The following values of density, formation energy and lattice parameter a were calculated for 6 crystals of space group P4mm that contain phosphorus with PBEsol, using the unnamed code. The mean atomic mass is derived from the formula of each crystal and is not a calculated quantity.

| crystal | density (g/cm³) | formation energy (eV/atom) | mean atomic mass (u) | a (Å) |
|---|---|---|---|---|
| SrHg2AsP | 7.252 | −0.2844 | 118.9 | 4.40 |
| SrCd2AsP | 5.138 | −0.4703 | 83.7 | 4.37 |
| SrZn2AsP | 4.609 | −0.5576 | 64.9 | 4.11 |
| SrMg2AsP | 3.024 | −0.8249 | 48.4 | 4.39 |
| RbTi2PC | 3.298 | −0.4290 | 44.8 | 4.04 |
| KTi2PC | 2.750 | −0.4376 | 35.6 | 4.03 |

Crystals with a larger lattice parameter a tend to have a higher mean atomic mass. The tendency does not hold for SrMg2AsP and SrCd2AsP. The lattice parameter a of SrMg2AsP is larger, 4.39 Å against 4.37 Å, but its mean atomic mass, 48.4 u, is lower than that of SrCd2AsP, 83.7 u.

At 4.40 Å, the lattice parameter a of SrHg2AsP is the largest in the set. That of KTi2PC, 4.03 Å, is the smallest. SrHg2AsP and SrMg2AsP match closely in lattice parameter a (4.40 Å, 4.39 Å) but not in mean atomic mass (118.9 u, 48.4 u).